### Table of ionisation energy, electron affinity and band gap for single layers that contain sulfur

Entries: 12 single layers that contain sulfur. For each, ionisation energy, electron affinity and band gap as calculated with PBE (GPAW 26.7.0). Geometry from a prior relaxation with PBEsol.

```json
[
  {"crystal": "Li3AlGa2S6", "ionisation energy (eV)": 7.0, "electron affinity (eV)": 4.2, "band gap (eV)": 2.79},
  {"crystal": "Li3Ga2InS6", "ionisation energy (eV)": 6.9, "electron affinity (eV)": 4.4, "band gap (eV)": 2.49},
  {"crystal": "BePS3", "ionisation energy (eV)": 6.0, "electron affinity (eV)": 3.9, "band gap (eV)": 2.07},
  {"crystal": "WMo3S8", "ionisation energy (eV)": 5.9, "electron affinity (eV)": 4.1, "band gap (eV)": 1.78},
  {"crystal": "HfS3", "ionisation energy (eV)": 5.9, "electron affinity (eV)": 4.8, "band gap (eV)": 1.06},
  {"crystal": "Sc2TeSeS", "ionisation energy (eV)": 5.6, "electron affinity (eV)": 4.6, "band gap (eV)": 1.03},
  {"crystal": "Zr2HfS6", "ionisation energy (eV)": 6.3, "electron affinity (eV)": 5.3, "band gap (eV)": 1.00},
  {"crystal": "Hf4Se3S5", "ionisation energy (eV)": 5.8, "electron affinity (eV)": 5.1, "band gap (eV)": 0.73},
  {"crystal": "Zr2Hf2Se5S3", "ionisation energy (eV)": 5.7, "electron affinity (eV)": 5.1, "band gap (eV)": 0.55},
  {"crystal": "Hf6Te5SeS6", "ionisation energy (eV)": 5.2, "electron affinity (eV)": 4.9, "band gap (eV)": 0.27},
  {"crystal": "ZrHfSn2S8", "ionisation energy (eV)": 6.5, "electron affinity (eV)": 6.3, "band gap (eV)": 0.23},
  {"crystal": "TiPtSe2S2", "ionisation energy (eV)": 5.3, "electron affinity (eV)": 5.1, "band gap (eV)": 0.22}
]
```

Where the electron affinity is larger, the band gap is mostly smaller. Zr2HfS6 vs Hf6Te5SeS6: the electron affinity of Zr2HfS6 is larger (5.3 eV vs 4.9 eV), its band gap larger (1.00 eV vs 0.27 eV). Contrary to the trend. The largest band gap belongs to Li3AlGa2S6 (2.79 eV) and the smallest to TiPtSe2S2 (0.22 eV). Mean band gap: 0.64 eV for the 6 crystals that contain hafnium, 1.73 eV for the others.